### Crystals of space group Imm2 that contain molybdenum and their calculated Drude plasma energy and mean nearest-neighbour distance

The table gives the Drude plasma energy and mean nearest-neighbour distance calculated for 11 crystals of space group Imm2 that contain molybdenum. The calculations were performed with VASP 6.6.1 at the PBEsol level.

```
crystal,Drude plasma energy (eV),mean nearest-neighbour distance (Å)
NbWMo2,7.493,2.73
WMoN2,7.336,2.16
TaNbMo2,7.052,2.74
TiNbMo2,6.155,2.69
TaNbMoC3,5.761,2.19
ZrTiMoN3,5.148,2.13
VMoN2,4.986,2.10
NbMoN2,4.970,2.18
Ti2RuMoN2,3.083,2.06
Ti2VMoN2,2.963,1.99
Ti2NbMoN2,2.917,2.03
```

Of all entries, TaNbMo2 shows the largest mean nearest-neighbour distance (2.74 Å) and Ti2VMoN2 the smallest (1.99 Å). A tendency for the Drude plasma energy to be higher in crystals whose mean nearest-neighbour distance is larger can be seen in the table. This tendency does not hold for TiNbMo2 and WMoN2. Although TiNbMo2 has the larger mean nearest-neighbour distance of the two (2.69 Å against 2.16 Å), its Drude plasma energy, 6.155 eV, is lower than that of WMoN2, 7.336 eV.